The table lists maximum shift of a host atom, gap between filled and empty levels and outward shift of the neighbours for 8 point defects in crystals that contain tellurium, calculated with r2SCAN+D3(BJ) in VASP 6.6.1.

| crystal | crystal structure | defect | max. shift of a host atom (Å) | gap between filled and empty levels (eV) | mean outward shift of neighbours (Å) |
|---|---|---|---|---|---|
| WMoTe2SeS | Cm | Se-on-S antisite (site 1 of 2), cell of 24 atoms | 0.03 | 0.799 | 0.03 |
| WMoTeS3 | P3m1 | Mo-on-W antisite, cell of 24 atoms | 0.01 | 0.497 | 0.00 |
| Mo4Te3S5 | Cm | S vacancy (site 5 of 5), cell of 23 atoms | 0.12 | 0.000 | -0.02 |
| W4TeS7 | P3m1 | S vacancy (site 3 of 7), cell of 35 atoms | 0.04 | 0.000 | -0.02 |
| Ga2TeSe | P6_3mc | Se vacancy, cell of 31 atoms | 0.53 | 0.325 | -0.09 |
| BiSb3Te6 | R3m | Te vacancy (site 2 of 6), cell of 29 atoms | 0.35 | 0.303 | -0.09 |
| Ga8Te4Se3S | P3m1 | S-on-Te antisite (site 3 of 4), cell of 48 atoms | 0.14 | 0.611 | -0.13 |
| Ga4TeSe3 | P3m1 | Se vacancy (site 2 of 3), cell of 31 atoms | 0.14 | 0.419 | -0.14 |

As a rule, though not without exceptions, the outward shift of the neighbours is smaller for crystals whose maximum shift of a host atom is larger. A departure from this pattern is seen for the Se vacancy in Ga2TeSe and the Se vacancy in Ga4TeSe3. Their maximum shifts of a host atom are 0.53 Å and 0.14 Å, so the Se vacancy in Ga2TeSe has the larger maximum shift of a host atom, but the outward shifts of the neighbours are -0.09 Å and -0.14 Å, so the outward shift of the neighbours of the Se vacancy in Ga2TeSe is larger. Among the 3 crystals that contain gallium, the outward shift of the neighbours averages -0.12 Å. For the remaining crystals, the average is -0.02 Å. The largest outward shift of the neighbours in the table belongs to the Se-on-S antisite in WMoTe2SeS (0.03 Å), the smallest to the Se vacancy in Ga4TeSe3 (-0.14 Å).